## Interlayer binding energy and band gap for a set of sheets that contain tellurium

Listed below are the interlayer binding energy and band gap of 7 sheets that contain tellurium, as calculated with rVV10 in the unnamed code.

```json
[
  {"crystal": "BiSbTeSe2", "form": "turned 180°, Se over Se", "binding energy of the two layers (J/m²)": 0.230, "band gap (eV)": 0.593},
  {"crystal": "WTeSe", "form": "parallel, Se over a hollow", "binding energy of the two layers (J/m²)": 0.431, "band gap (eV)": 0.676},
  {"crystal": "SnBiSbTe4", "form": "turned 180°, Te over Te", "binding energy of the two layers (J/m²)": 0.236, "band gap (eV)": 0.578},
  {"crystal": "GeBi2Te3Se", "form": "parallel, Se over Bi", "binding energy of the two layers (J/m²)": 0.354, "band gap (eV)": 0.000},
  {"crystal": "GaGeSbTe4", "form": "parallel, Te over Te", "binding energy of the two layers (J/m²)": 0.336, "band gap (eV)": 0.000},
  {"crystal": "GePbTeSe2", "form": "parallel, Se over Pb", "binding energy of the two layers (J/m²)": 0.559, "band gap (eV)": 0.000},
  {"crystal": "As2Te2S", "form": "parallel, Te over As", "binding energy of the two layers (J/m²)": 0.405, "band gap (eV)": 0.714}
]
```

Knowing the interlayer binding energy of a crystal here says little about its band gap.